Take 18 crystals of three elements. Their density and volume per atom were worked out with HISS in the unnamed code, and that is what the table shows. The mean atomic mass column is different from the others, since it comes straight from the formula rather than from any calculation.

```
crystal           mean atomic mass (u)  density (g/cm³)  volume per atom (Å³)
CsBaBr3 (Pnma)                   102.0             4.05                41.844
TlCuTe2 (I-42d)                  130.8             7.03                30.913
HgCdSe2 (Cm)                     117.7             6.82                28.677
Ga4Sb3P (P-43m)                   84.4             5.38                26.027
SiPbP2 (I-42d)                    74.3             5.53                22.297
InAuSe2 (R-3m)                   117.4             8.86                22.000
Mg2Sc6C (Fm-3m)                   36.7             2.78                21.900
Cd8CuPt3 (Pm-3m)                 129.0             9.94                21.562
Cu3AsS4 (P-43m)                   49.2             4.48                18.232
PdPtSi4 (Fdd2)                    69.0             7.36                15.559
Ta2Pd5Ir5 (P2/m)                 154.6            17.59                14.596
BaCo2O3 (Cmmm)                    50.5             5.77                14.552
Nb2CuSi2 (Immm)                   61.1             7.09                14.307
CaCu2O3 (Pmmn)                    35.9             4.90                12.156
In3BN4 (P-43m)                    51.4             7.04                12.135
Co2SiGe (P2_1)                    54.6             8.39                10.820
NiCuO2 (I4_122)                   38.6             6.32                10.130
Ti3C2N (I4/mmm)                   30.3             5.22                 9.634
```

If you run down the column, CsBaBr3 has the largest volume per atom at 41.844 Å³, and Ti3C2N has the smallest at 9.634 Å³. There is a tendency here: where the mean atomic mass is higher, the volume per atom is usually larger too. An exception is Ta2Pd5Ir5: its mean atomic mass is higher than that of Ga4Sb3P (154.6 u against 84.4 u), yet its volume per atom is smaller (14.596 Å³ against 26.027 Å³). Of the crystals here, 3 contain oxygen. Their mean volume per atom is 12.279 Å³, against 20.700 Å³ for the others.